Ionisation energy and minimum direct gap across a set of films with (001) faces

In this section we turn to 13 films with (001) faces, whose ionisation energy and minimum direct gap were calculated with PBEsol using VASP 6.6.1 and are set out in the table below.

| crystal | crystal structure | film | ionisation energy (eV) | minimum direct gap (eV) |
|---|---|---|---|---|
| Ge3Sn(001) | C2/m | 7.1 Å, H-capped | 4.626 | 0.9 |
| Si(001) | C2/m | 20.4 Å, H-capped | 4.628 | 0.7 |
| LiSbS2(001) | C2/c | 5.5 Å | 4.744 | 0.7 |
| NaSbO2(001) | C2/c | 10.9 Å | 4.748 | 1.5 |
| CaSe(001) | rock salt | 5.9 Å | 4.929 | 2.3 |
| ZnP2(001) | – | 14 Å, P at the surface | 5.063 | 1.7 |
| Sn(001) | diamond | 4.9 Å, H-capped | 5.409 | 1.7 |
| Na3PS4(001) | I-43m | 13.8 Å | 5.736 | 2.4 |
| MgS(001) | rock salt | 5.2 Å | 5.805 | 3.3 |
| Zr3Sn2O10(001) | – | 8 Å, Sn at the surface | 6.160 | 1.6 |
| PbF2(001) | P2_12_12_1 | 12.1 Å | 6.451 | 4.3 |
| MgTiO3(001) | C2/m | 12.7 Å | 6.568 | 3.0 |
| TiO2(001) | C2/m | 12.5 Å | 6.970 | 2.8 |

Comparing the ionisation energy with the minimum direct gap, one finds that the two mostly rise together, a higher ionisation energy going with a larger minimum direct gap in most of the table. The tendency does not hold everywhere. Compared with CaSe(001), Zr3Sn2O10(001) has the higher ionisation energy (6.160 eV against 4.929 eV) but a minimum direct gap that is smaller, 1.6 eV against 2.3 eV. TiO2(001) and MgS(001) form another such case. The ionisation energy of TiO2(001) (6.970 eV) is higher than that of MgS(001) (5.805 eV), and still the minimum direct gap of TiO2(001) is smaller, at 2.8 eV compared with 3.3 eV. The highest ionisation energy in the table belongs to TiO2(001) and the lowest to Ge3Sn(001), the two values being 6.970 eV and 4.626 eV.